# Calculated change in volume per atom and distance to the site's neighbours for indium-doped crystals that contain tin

Below are change in volume per atom and distance to the site's neighbours for 15 indium-doped crystals that contain tin. They come from calculations with r2SCAN, carried out in VASP 6.6.1.

| crystal | crystal structure | defect | change in volume (%) | mean distance to neighbours (Å) |
|---|---|---|---|---|
| Ag3Au3Sn2 | P-6m2 | In-doped, cell of 24 atoms | -0.3 | 2.9771 |
| SnPb3S4 | P4/mmm | In-doped, cell of 32 atoms | -0.5 | 2.9173 |
| MgSnSb2 | R3m | In-doped, cell of 28 atoms | -0.1 | 2.8888 |
| Cs4Au7Sn2 | R-3m | In-doped, cell of 26 atoms | 0.3 | 2.7495 |
| Si2GeSn | Pmm2 | In-doped, cell of 24 atoms | 2.0 | 2.7345 |
| HfNiSn | half-Heusler | In-doped, cell of 24 atoms | 0.3 | 2.6529 |
| HfSn3S8 | R-3m | In-doped, cell of 24 atoms | 0.3 | 2.6336 |
| HfSnS4 | Imma | In-doped, cell of 24 atoms | 0.5 | 2.6291 |
| Si2Sn | I-4m2 | In-doped, cell of 30 atoms | 0.0 | 2.5625 |
| Si3Sn | P-6m2 | In-doped, cell of 32 atoms | 1.6 | 2.5535 |
| TiSnPb2O6 | R3m | In-doped, cell of 30 atoms | 0.2 | 2.2679 |
| Ba2ZrSnO6 | P4/mmm | In-doped, cell of 40 atoms | 0.6 | 2.1475 |
| Mg2SiSnO6 | R3 | In-doped, cell of 40 atoms | 4.7 | 2.1328 |
| Ge3Sn3N8 | R-3m | In-doped, cell of 28 atoms | 3.3 | 2.1027 |
| Si5SnN8 | Pm | In-doped, cell of 28 atoms | 5.0 | 2.0640 |

There is a tendency for the change in volume per atom to go down as the distance to the site's neighbours goes up, with some exceptions. In-doped Si2GeSn and In-doped TiSnPb2O6 go against this tendency. In-doped Si2GeSn has the larger distance to the site's neighbours (2.7345 Å against 2.2679 Å), yet its change in volume per atom is larger (2.0 % against 0.2 %). The same kind of departure appears for In-doped Cs4Au7Sn2 and In-doped Si2Sn. Here In-doped Cs4Au7Sn2 reaches a larger distance to the site's neighbours, 2.7495 Å as opposed to 2.5625 Å, and still its change in volume per atom is larger, at 0.3 % compared with 0.0 % for In-doped Si2Sn. With distances to the site's neighbours of 2.1475 Å and 2.1328 Å, In-doped Ba2ZrSnO6 and In-doped Mg2SiSnO6 are close in distance to the site's neighbours, yet the change in volume per atom is 0.6 % for In-doped Ba2ZrSnO6 and 4.7 % for In-doped Mg2SiSnO6.